Results for crystals of space group R3m: lattice parameter a, effective electron mass and minimum direct gap

For 13 crystals of space group R3m, lattice parameter a, effective electron mass and minimum direct gap were calculated with r2SCAN+D4 in VASP and are tabulated below. Only the mean atomic mass is not a calculated quantity, as it is set by the formula.

```
crystal     a (Å)  electron mass (mₑ)  mean atomic mass (u)  minimum direct gap (eV)
Sb2TeSe2    4.116                1.00                   106                      0.6
Sb2TeSeS    4.070                0.60                    96                      0.9
Be4CdSe2S3  3.629                0.52                    40                      2.5
Al2AsP      3.928                0.32                    40                      2.6
B2SbP       3.457                0.31                    44                      1.7
Mg4CdSe2S3  4.101                0.26                    46                      2.8
InBiS3      3.906                0.26                    84                      1.5
InBiTe3     4.327                0.20                   141                      1.1
InSbSe3     4.007                0.20                    95                      0.8
BiSbTe2S    4.211                0.19                   124                      1.1
Zn4CdSe2S3  3.933                0.17                    63                      1.8
BiSbSe3     4.089                0.15                   114                      0.4
Sb2Te2Se    4.204                0.12                   116                      0.5
```

A larger minimum direct gap mostly goes with a lower mean atomic mass. Compared with Sb2TeSe2, InBiTe3 has a larger minimum direct gap (1.1 eV, 0.6 eV) and still a higher mean atomic mass (141 u, 106 u). The largest minimum direct gap belongs to Mg4CdSe2S3 (2.8 eV), the smallest to BiSbSe3 (0.4 eV). Crystals that contain cadmium (3 in all) average 2.4 eV in minimum direct gap, against 1.1 eV for the remaining ones.